Calculated values of the band gap, reflectance at 589 nm and median optical transition energy are presented for 10 crystals that contain oxygen. The calculations were carried out with VASP at the TASK level. The calculations employ structures relaxed in advance with r2SCAN.

| crystal | structure | band gap (eV) | reflectance at 589 nm (%) | median optical transition energy (eV) |
|---|---|---|---|---|
| La2AlGaO6 | R-3 | 5.574 | 11 | 10.57 |
| LaAlO3 | R-3c | 5.205 | 11 | 10.83 |
| Ba2ZrHfO6 | P4/mmm | 4.548 | 11 | 10.56 |
| TiO2 | Pbca | 3.158 | 19 | 6.42 |
| Ba3PdO4 | I4/mmm | 2.486 | 14 | 7.98 |
| Ti3Bi4O12 | I4/mmm | 2.438 | 19 | 6.89 |
| BaSnO3 | cubic perovskite | 2.255 | 10 | 10.77 |
| Mn3TeO6 | R-3 | 1.426 | 10 | 10.35 |
| LaSeO | Cmce | 1.247 | 21 | 6.93 |
| W3MoO12 | I4mm | 1.031 | 23 | 5.47 |

A higher reflectance at 589 nm is, for the most part, accompanied by a lower median optical transition energy. One exception is LaAlO3 relative to Mn3TeO6. The reflectance at 589 nm is 11 % for LaAlO3 and 10 % for Mn3TeO6, but the median optical transition energy of LaAlO3, 10.83 eV, is higher than the 10.35 eV of Mn3TeO6.